Calculations with PySCF at the PBEsol level have now been completed for 8 crystals with the rock-salt structure, and the table gives their band gaps. Before these calculations, all structures were relaxed with r2SCAN. Mean atomic masses were taken from the formulas, not from the calculations.

\begin{tabular}{lrr}
\hline
crystal & mean atomic mass (u) & band gap (eV) \\
\hline
CsCl & 84.2 & 4.741 \\
CsBr & 106.4 & 4.288 \\
InSb & 118.3 & 0.000 \\
RbBr & 82.7 & 4.146 \\
CsI & 129.9 & 3.710 \\
AlP & 29.0 & 0.000 \\
InSe & 96.9 & 0.000 \\
HgS & 116.3 & 0.000 \\
\hline
\end{tabular}

In this table, band gap and mean atomic mass show no clear relation to each other. Taking the 3 crystals that contain caesium separately, their mean band gap is 4.246 eV, and that of the others 0.829 eV. As is usual for PBEsol, the band gaps here are likely smaller than measured ones.